Here we look at 9 crystals of space group R-3m that contain iodine. Their minimum optical phonon frequency, minimum direct gap, volume per atom and maximum zone-centre phonon frequency without LO shift, given in the table, come from calculations with LDA carried out in VASP 6.6.1.

| crystal | min. optical phonon at Γ (cm⁻¹) | minimum direct gap (eV) | volume per atom (Å³) | max. phonon at Γ, no LO shift (cm⁻¹) |
|---|---|---|---|---|
| Li2ICl | 79.28 | 3.1 | 20.01 | 356.27 |
| CsICl2 | 53.69 | 2.4 | 31.40 | 271.14 |
| MgI2 | 66.05 | 3.5 | 32.30 | 269.83 |
| Ca2PI | 78.46 | 1.6 | 27.36 | 263.60 |
| Ca2AsI | 69.56 | 1.5 | 28.49 | 237.21 |
| Na2ICl | 85.48 | 3.0 | 25.46 | 202.63 |
| Rb2ICl | 70.65 | 3.6 | 38.25 | 123.71 |
| Tl2ICl | 40.71 | 1.5 | 33.71 | 119.62 |
| Cs2ICl | 52.90 | 3.8 | 44.55 | 115.16 |

Of all the crystals in the table, Cs2ICl has the largest volume per atom, 44.55 Å³, and Li2ICl the smallest, 20.01 Å³. Broadly speaking, the crystals with a higher minimum optical phonon frequency are those with a smaller volume per atom, though the link is a tendency rather than a rule. A case that runs against it is Rb2ICl, whose minimum optical phonon frequency of 70.65 cm⁻¹ exceeds the 53.69 cm⁻¹ of CsICl2, while its volume per atom of 38.25 Å³ is larger than the value for CsICl2, 31.40 Å³.

With LDA, volumes tend to come out slightly smaller than measured, and densities accordingly slightly too high.